This page gives calculated lattice parameter c and volume per atom for 7 crystals of space group R3m that contain phosphorus. The calculations were done in GPAW at the PW91 level. The mean atomic mass is not a calculated result. It follows directly from the formula.

```
crystal   c (Å)  mean atomic mass (u)  volume per atom (Å³)
AlBP2    17.925                    25                  16.2
GaAlP2   19.122                    40                  21.0
Al2AsP   19.459                    40                  22.1
Ga2AsP   19.573                    61                  22.5
GaInP2   19.947                    62                  23.7
AlGaSbP  20.398                    62                  25.1
In2AsP   21.002                    84                  27.8
```

In terms of lattice parameter c, AlBP2 sits at the low end with 17.925 Å and In2AsP at the high end with 21.002 Å. Here the lattice parameter c and the volume per atom give the very same ranking of the crystals, with no exceptions.